The table below lists the shear modulus, mean nearest-neighbour distance and bulk modulus of 11 crystals that contain manganese. All values were calculated with SevenNet-0 in SevenNet 0.13.0.

| crystal | structure | shear modulus (GPa) | mean nearest-neighbour distance (Å) | bulk modulus (GPa) |
|---|---|---|---|---|
| MnNi6Pt | Fm-3m | 56.31 | 2.54 | 195 |
| MnFeCo2Ni4 | Pmm2 | 56.13 | 2.49 | 164 |
| LuMnCoSi2 | I-4m2 | 53.34 | 2.44 | 146 |
| Ti2MnCdO6 | R3 | 45.87 | 1.95 | 148 |
| Mn2PdPt | Pmmm | 38.51 | 2.71 | 169 |
| MnCdSe2 | I4_1/amd | 29.17 | 2.77 | 76 |
| ErMn2AlAs | I4mm | 27.89 | 2.54 | 87 |
| KMnF3 | cubic perovskite | 26.55 | 2.31 | 55 |
| MnPd | P4/mmm | 22.26 | 2.71 | 132 |
| NaMnFeAs2 | Cmme | 13.40 | 2.52 | 44 |
| Mn2HgTe2Se | P3m1 | 9.99 | 2.68 | 44 |

The highest shear modulus in the table belongs to MnNi6Pt (56.31 GPa). The lowest shear modulus belongs to Mn2HgTe2Se (9.99 GPa). Broadly, the bulk modulus follows the shear modulus: a higher shear modulus mostly goes with a higher bulk modulus. One exception is LuMnCoSi2. Its shear modulus is higher than that of Mn2PdPt (53.34 GPa against 38.51 GPa), yet its bulk modulus is lower (146 GPa against 169 GPa).